### Electron affinity and ionisation energy for films that contain oxygen

Listed here are 10 films that contain oxygen with their electron affinity and ionisation energy. All values were calculated with r2SCAN in the unnamed plane-wave code.

```
crystal           crystal structure                    film  electron affinity (eV)  ionisation energy (eV)
PbO2(100)                      Pbcn                   7.6 Å                    7.30                    8.03
Li2NbBiO6(11-20)                R-3                   5.3 Å                    5.36                    7.05
Pb3O4(100)                     Pbam                  17.0 Å                    4.71                    6.24
ZrTiO4(110)                    C2/m                   7.4 Å                    3.67                    7.39
YNbO4(010)                     C2/c                  16.4 Å                    3.56                    7.41
LuTaO4(010)                      Pc                   5.0 Å                    3.27                    7.77
AlCuO2(10-10)              P6_3/mmc                   4.9 Å                    3.05                    4.79
TeO2(100)                  P4_12_12                   7.3 Å                    2.59                    6.02
GdScO3(11-20)                     –  7 Å, Sc at the surface                    2.05                    5.22
MgGeO3(0001)                    R-3                   4.6 Å                    1.20                    5.14
```

There is a tendency for the electron affinity to be larger where the ionisation energy is higher. One case against the tendency: LuTaO4(010), with a higher ionisation energy than Li2NbBiO6(11-20) (7.77 eV against 7.05 eV), has an electron affinity of 3.27 eV, which is smaller than the 5.36 eV of Li2NbBiO6(11-20). The electron affinity ranges from 1.20 eV for MgGeO3(0001) to 7.30 eV for PbO2(100).